Crystals of space group Immm, volume per atom, density and formation energy

I ran PET-OMat-S calculations in UPET 0.3.1 for 7 crystals of space group Immm, and the table collects their volume per atom, density and formation energy. I took the mean atomic mass straight from the formula, not from the calculations.

```
crystal,mean atomic mass (u),volume per atom (Å³),density (g/cm³),formation energy (eV/atom)
Pt4Ru,176.28,15.2,19.25,-0.002
Zr2Hf3N5,78.80,11.8,11.04,-1.817
TiNb2C3,44.95,11.0,6.76,-0.669
Ag3BrCl2,79.07,23.0,5.72,-0.522
Co2NiSi6,38.34,12.9,4.95,-0.442
Ca3Ga8,61.64,22.2,4.62,-0.432
ScTiB4,22.68,9.3,4.06,-0.925
```

The largest volume per atom in the table belongs to Ag3BrCl2 (23.0 Å³), the smallest to ScTiB4 (9.3 Å³). I see a general tendency for a larger volume per atom to go with a higher mean atomic mass. One exception is Ag3BrCl2: its volume per atom is larger than that of Pt4Ru (23.0 Å³ against 15.2 Å³), yet its mean atomic mass is lower (79.07 u against 176.28 u).